Crystals that contain oxygen: volume per atom and density

Each row of the table is one of 11 crystals that contain oxygen. The columns give the volume per atom and density. All entries were obtained with PET-OMat-S in UPET.

| crystal | structure | volume per atom (Å³) | density (g/cm³) |
|---|---|---|---|
| TiO2 | P6_422 | 20.237 | 2.18 |
| LiNbO3 | R3m | 13.040 | 3.77 |
| LaPO4 | P6_222 | 16.520 | 3.92 |
| LiVNiO4 | Cmcm | 10.915 | 3.92 |
| NbCoO4 | Cmmm | 10.658 | 5.60 |
| CeZr3O8 | Amm2 | 12.070 | 6.21 |
| AlAgO2 | R3m | 11.095 | 6.24 |
| Cr2BiSbO6 | R3 | 13.116 | 6.72 |
| RuSbO3 | P4mm | 12.831 | 7.01 |
| LuTaO4 | P2/c | 12.565 | 9.25 |
| PtO | P4_2/mmc | 13.155 | 13.32 |

TiO2 has the largest volume per atom of the table, 20.237 Å³. NbCoO4 has the smallest, 10.658 Å³. In this table, the volume per atom does not follow the density in any clear way. To obtain the density, the mean atomic mass in u is divided by the volume per atom in Å³. Multiplying by 1.6605 gives g/cm³.